The table lists formation energies for 11 crystals of four elements, calculated with PBE in VASP 6.6.1. The column of mean atomic mass needs no calculation, since the formula fixes it.

```
crystal              formation energy (eV/atom)  mean atomic mass (u)
Mn2Rh2Bi3Sb (Pm)                         −0.076                 133.0
In4SbAsP2 (P-42m)                        −0.171                  89.7
Sr2PtS2O2 (Imm2)                         −1.416                  66.6
Ca2Sm2Ni4Si3 (Cmcm)                      −0.594                  63.6
AlIn4P2N3 (R3m)                          −0.031                  59.0
CaNb2Sn3O9 (P-3m1)                       −2.079                  48.4
TiNb2CrN4 (P2/m)                         −1.028                  42.7
BaNb2P2O11 (R-3m)                        −2.666                  35.1
Zr2SiGeO8 (I-4m2)                        −2.842                  34.3
Al2GaInO6 (R32)                          −2.269                  33.5
Sc4Zr2TiO12 (R-3)                        −3.351                  31.7
```

Of all entries, AlIn4P2N3 has the highest formation energy, at −0.031 eV/atom, and Sc4Zr2TiO12 the lowest, at −3.351 eV/atom. Broadly, a crystal with a higher formation energy also has a higher mean atomic mass.

An exception: AlIn4P2N3 has the higher formation energy (−0.031 eV/atom against −0.171 eV/atom for In4SbAsP2) but a lower mean atomic mass (59.0 u against 89.7 u). Crystals that contain oxygen (6 in all) average −2.437 eV/atom in formation energy, against −0.380 eV/atom for the remaining ones.